# Calculated change in volume per atom and distance to the site's neighbours for point defects in crystals that contain hafnium

For 10 point defects in crystals that contain hafnium, change in volume per atom and distance to the site's neighbours were computed at the GFN1-xTB level with tblite 0.8.0, as listed below.

```
crystal   crystal structure                      defect  change in volume (%)  mean distance to neighbours (Å)
HfTi5N6                C2/m   C-doped, cell of 24 atoms                  1.28                            2.131
HfTi6N7              I4/mmm                     14.3% S                 12.91                            2.647
HfTi4N5                C2/m   S-doped, cell of 30 atoms                  4.59                            2.342
HfSi5C6                  Pm   N-doped, cell of 24 atoms                 -0.55                            1.986
HfTi7N8                C2/m                     12.5% O                  0.67                            2.151
HfTi4CN4                R3m                    8.33% Se                  5.62                            2.455
HfTi3N4                R-3m  Bi-doped, cell of 32 atoms                  1.80                            2.338
HfTi3C3N                R3m  Bi-doped, cell of 32 atoms                  1.13                            2.338
HfTi3CN3                R3m  Bi-doped, cell of 32 atoms                  1.81                            2.334
HfTi4N4                I4/m  Bi-doped, cell of 36 atoms                  2.41                            2.292
```

- Where the distance to the site's neighbours is larger, the change in volume per atom is usually larger too.
- Counterexample: Bi-doped HfTi3C3N, distance to the site's neighbours 2.338 Å, change in volume per atom 1.13 %, against Bi-doped HfTi4N4, distance to the site's neighbours 2.292 Å, change in volume per atom 2.41 %. The distance to the site's neighbours is larger for Bi-doped HfTi3C3N, the change in volume per atom smaller.
- Of all entries, HfTi6N7 with 14.3% S reaches the largest distance to the site's neighbours (2.647 Å), while N-doped HfSi5C6 has the smallest (1.986 Å).